Computed minimum direct gap and ionisation energy for films with (010) faces

I calculated the minimum direct gap and ionisation energy of 11 films with (010) faces with PBE0@PBE in GPAW and list the results in the table below. Before these calculations, I relaxed the crystal structures with a different method, r2SCAN.

\begin{tabular}{lrrrr}
\hline
crystal & crystal structure & film & minimum direct gap (eV) & ionisation energy (eV) \\
\hline
Al2GaInSbAs3(010) & Cm & 6.2 Å & 1.742 & 5.8 \\
AlGaIn4N6(010) & Cm & 10.2 Å & 2.342 & 6.3 \\
Cd5HgS6(010) & Cm & 18.9 Å & 2.638 & 6.9 \\
Al3As2P(010) & Imm2 & 17.9 Å & 2.854 & 6.2 \\
ZnCd2Te2Se(010) & Imm2 & 4.4 Å & 3.019 & 6.1 \\
Lu2Se3(010) & Immm & 11.0 Å & 3.192 & 6.5 \\
Cd4PbS5(010) & C2/m & 3.9 Å & 3.468 & 6.6 \\
CaCd2C3N6(010) & C2/m & 5.3 Å & 4.447 & 6.4 \\
SnSiO4(010) & P2\_12\_12 & 9.8 Å & 4.474 & 8.8 \\
Ta2O5(010) & Cmmm & 13.0 Å & 4.505 & 7.2 \\
NaNO2(010) & Imm2 & 5.4 Å & 5.280 & 8.1 \\
\hline
\end{tabular}

As a rule, though not without exceptions, the crystals with a larger minimum direct gap are also those whose ionisation energy is higher. Compare CaCd2C3N6(010) and Cd5HgS6(010). The minimum direct gap of CaCd2C3N6(010) is larger (4.447 eV against 2.638 eV), but its ionisation energy is lower (6.4 eV against 6.9 eV), contrary to the tendency.